### Crystals of space group I-42d that contain phosphorus: elastic constant C44, elastic constant C12, Young's modulus and lattice parameter c

The table lists elastic constant C44, elastic constant C12, Young's modulus and lattice parameter c for 6 crystals of space group I-42d that contain phosphorus, calculated with PBEsol in GPAW.

| crystal | C44 (GPa) | C12 (GPa) | Young's modulus (GPa) | c (Å) |
|---|---|---|---|---|
| ZnSiP2 | 71.40 | 65 | 138 | 10.4574 |
| CdSiP2 | 54.47 | 62 | 105 | 10.5179 |
| CdGeP2 | 49.74 | 57 | 96 | 10.8669 |
| MgSiP2 | 49.46 | 54 | 84 | 10.0948 |
| In2AsP | 39.89 | 49 | 77 | 11.9352 |
| MgPbP2 | 31.60 | 45 | 58 | 11.8389 |

- Sorted by Young's modulus, the crystals fall in exactly the same order as when sorted by elastic constant C44, without exception.
- The mean elastic constant C44 is 58.44 GPa for the 3 crystals that contain silicon and 40.41 GPa for all other entries.
- The elastic constant C44 ranges from 31.60 GPa for MgPbP2 to 71.40 GPa for ZnSiP2.